For 10 crystals of two elements, the minimum direct gap, elastic constant C12 and elastic constant C44 were calculated with WC, using SIESTA. The results are gathered in the table below.

```
crystal,minimum direct gap (eV),C12 (GPa),C44 (GPa)
SnO2 (P4_2/mnm),0.446,159,82
Si3Ge (P-4m2),0.581,29,70
Si3As4 (P-43m),0.589,47,53
GeS2 (P3_121),1.589,28,16
Li3Sb (P6_3/mmc),1.738,16,17
MgTe (NiAs type),1.922,38,23
HfO2 (rutile),3.815,210,105
SiC (wurtzite),3.832,107,154
MgO (rock salt),4.425,76,141
CsBr (CsCl type),4.681,9,9
```

The elastic constant C12 ranges from 9 GPa for CsBr to 210 GPa for HfO2. If we compare the elastic constant C44 with the elastic constant C12, we see a general tendency for a higher elastic constant C44 to come with a higher elastic constant C12.

The tendency is not without exceptions. Compare SiC with HfO2: the elastic constant C44 of SiC, 154 GPa, is higher than the 105 GPa of HfO2, and yet the elastic constant C12 of SiC, 107 GPa, is lower than that of HfO2, 210 GPa. Among the crystals, 3 contain oxygen. Their mean elastic constant C12 is 148 GPa, against 39 GPa for the other crystals.